Computed values for crystals of space group P-6m2 that contain fluorine: lattice parameter c and mean nearest-neighbour distance

The lattice parameter c and mean nearest-neighbour distance of 7 crystals of space group P-6m2 that contain fluorine are shown below. They were computed with GPAW 26.7.0 at the PBE+D3(BJ) level. The column for mean atomic mass is taken from the formula of each crystal. It is not a calculated result.

```json
[
  {"crystal": "MoPF", "c (Å)": 12.706, "mean atomic mass (u)": 49, "mean nearest-neighbour distance (Å)": 2.379},
  {"crystal": "WPF", "c (Å)": 12.883, "mean atomic mass (u)": 78, "mean nearest-neighbour distance (Å)": 2.409},
  {"crystal": "ReAsF", "c (Å)": 12.722, "mean atomic mass (u)": 93, "mean nearest-neighbour distance (Å)": 2.482},
  {"crystal": "VSbAs2F2", "c (Å)": 12.777, "mean atomic mass (u)": 60, "mean nearest-neighbour distance (Å)": 2.512},
  {"crystal": "MoSbF", "c (Å)": 12.988, "mean atomic mass (u)": 79, "mean nearest-neighbour distance (Å)": 2.529},
  {"crystal": "NbSbAs2F2", "c (Å)": 12.936, "mean atomic mass (u)": 67, "mean nearest-neighbour distance (Å)": 2.582},
  {"crystal": "TaSbAs2F2", "c (Å)": 12.929, "mean atomic mass (u)": 82, "mean nearest-neighbour distance (Å)": 2.588}
]
```

Most crystals with a larger lattice parameter c also show a larger mean nearest-neighbour distance. MoSbF and TaSbAs2F2 are an exception. MoSbF has the larger lattice parameter c (12.988 Å against 12.929 Å). Yet its mean nearest-neighbour distance is smaller, at 2.529 Å against 2.588 Å.